The band gap, density and mean nearest-neighbour distance of crystals that contain titanium

For 10 crystals that contain titanium, the band gap, density and mean nearest-neighbour distance were calculated with LDA+U, using Quantum ESPRESSO 7.5, and are collected in the table below.

| crystal | structure | band gap (eV) | density (g/cm³) | mean nearest-neighbour distance (Å) |
|---|---|---|---|---|
| TiS2 | Fd-3m | 0.0 | 3.33 | 2.41 |
| HfTiS6 | Pm | 0.8 | 4.71 | 2.29 |
| KLaTi2O6 | Fm-3m | 2.0 | 5.33 | 2.09 |
| KLaTi2O6 | Amm2 | 2.1 | 5.30 | 2.08 |
| Ba2TiSiO6 | Fm-3m | 2.6 | 6.51 | 2.04 |
| Ti2SiO2 | I-4m2 | 0.0 | 3.41 | 1.96 |
| TiO2 | I4_1/amd | 2.3 | 3.94 | 1.92 |
| TiGeO4 | Cmmm | 1.5 | 5.23 | 1.90 |
| Ti2CO2 | I-4m2 | 1.0 | 3.86 | 1.87 |
| TiSiO4 | I4_1md | 2.0 | 4.34 | 1.78 |

The highest density belongs to Ba2TiSiO6, at 6.51 g/cm³. The lowest density belongs to TiS2, at 3.33 g/cm³. On the whole, the density and the band gap rise together: where the density is higher, the band gap is mostly larger too. Not every pair follows the tendency. TiGeO4 has the higher density (5.23 g/cm³, compared with 3.94 g/cm³ for TiO2), yet its band gap is smaller (1.5 eV, compared with 2.3 eV).